This table gives calculated volume per atom and density for 10 crystals that contain lead. The method is MACE-MPA-0+D3(BJ), and the calculations were done in MACE. No calculation lies behind the mean atomic mass. It follows directly from the formula.

| crystal | volume per atom (Å³) | mean atomic mass (u) | density (g/cm³) |
|---|---|---|---|
| Sr2TiPbO6 (Fm-3m) | 13.6 | 52.63 | 6.4 |
| SrZr2PbO6 (P4mm) | 14.8 | 57.33 | 6.4 |
| CaZrHfPbO6 (I-4) | 13.6 | 61.30 | 7.5 |
| PbGeO3 (R32) | 13.1 | 65.57 | 8.3 |
| TiSnPb2O6 (Amm2) | 13.3 | 67.70 | 8.5 |
| HfTiPb2O6 (I4mm) | 13.4 | 73.68 | 9.1 |
| CsPbCl3 (Pnma) | 33.2 | 89.29 | 4.5 |
| CsPbBr3 (cubic perovskite) | 41.9 | 115.96 | 4.6 |
| ZnPb2Te2S (P3m1) | 34.1 | 127.84 | 6.2 |
| Hg2PbI6 (R3m) | 37.2 | 152.20 | 6.8 |

In most pairs of crystals, the one with the larger volume per atom has the lower density. Not every crystal fits. HfTiPb2O6 has the larger volume per atom (13.4 Å³, against 13.1 Å³ for PbGeO3) but the higher density (9.1 g/cm³, against 8.3 g/cm³). HfTiPb2O6 is denser than PbGeO3 despite its larger volume per atom. Its atoms are simply heavier on average, at 73.68 u against 65.57 u. The tendency also fails for Hg2PbI6 and CsPbCl3. With 37.2 Å³ against 33.2 Å³, Hg2PbI6 has the larger volume per atom, but its density is higher: 6.8 g/cm³ compared with 4.5 g/cm³ for CsPbCl3. The higher density of Hg2PbI6 comes from the mass of its atoms. They average 152.20 u, compared with 89.29 u for CsPbCl3, and this outweighs the larger volume per atom of Hg2PbI6. Sr2TiPbO6 and HfTiPb2O6 have nearly the same volume per atom, 13.6 Å³ and 13.4 Å³, but clearly different densities: 6.4 g/cm³ and 9.1 g/cm³. Taken as a group, the 6 crystals that contain oxygen have a mean density of 7.7 g/cm³. The remaining crystals have a mean of 5.5 g/cm³. HfTiPb2O6 has the highest density in the table, 9.1 g/cm³. The lowest density belongs to CsPbCl3, at 4.5 g/cm³.